Below are the calculated lattice parameter a and bulk modulus of 14 crystals of space group P2 that contain silicon. The calculations used PET-MAD-S 1.6 as implemented in UPET.

```json
[
  {"crystal": "Si10GeSn5", "a (Å)": 5.787, "bulk modulus (GPa)": 67},
  {"crystal": "TaSi2Ge2PbC2", "a (Å)": 4.941, "bulk modulus (GPa)": 98},
  {"crystal": "ZrTaSi2Ge2", "a (Å)": 5.040, "bulk modulus (GPa)": 133},
  {"crystal": "ZrHfTiWSi8", "a (Å)": 6.051, "bulk modulus (GPa)": 141},
  {"crystal": "ZrTiNb4Si12", "a (Å)": 4.798, "bulk modulus (GPa)": 151},
  {"crystal": "HfTiMoSi6", "a (Å)": 4.701, "bulk modulus (GPa)": 153},
  {"crystal": "ZrTiTa4Si12", "a (Å)": 4.771, "bulk modulus (GPa)": 155},
  {"crystal": "TiTaVSi6", "a (Å)": 4.640, "bulk modulus (GPa)": 158},
  {"crystal": "TaNbSi4", "a (Å)": 4.764, "bulk modulus (GPa)": 162},
  {"crystal": "HfVMoSi6", "a (Å)": 4.676, "bulk modulus (GPa)": 162},
  {"crystal": "TiVMoSi6", "a (Å)": 4.600, "bulk modulus (GPa)": 170},
  {"crystal": "TiTaMoSi6", "a (Å)": 4.654, "bulk modulus (GPa)": 170},
  {"crystal": "NbVMoSi6", "a (Å)": 4.627, "bulk modulus (GPa)": 177},
  {"crystal": "TaNbMoSi6", "a (Å)": 4.682, "bulk modulus (GPa)": 177}
]
```

The mean bulk modulus is 99 GPa for the 3 crystals that contain germanium and 161 GPa for all other entries. Crystals with a larger lattice parameter a tend to have a lower bulk modulus, though not in every case. A departure from this pattern is seen for TaNbMoSi6 and TiTaVSi6. Their lattice parameters a are 4.682 Å and 4.640 Å, so TaNbMoSi6 has the larger lattice parameter a, but the bulk moduli are 177 GPa and 158 GPa, so the bulk modulus of TaNbMoSi6 is higher. Likewise, ZrHfTiWSi8 has the larger lattice parameter a when set against TaSi2Ge2PbC2, at 6.051 Å versus 4.941 Å, while its bulk modulus, at 141 GPa, is higher than the 98 GPa of TaSi2Ge2PbC2.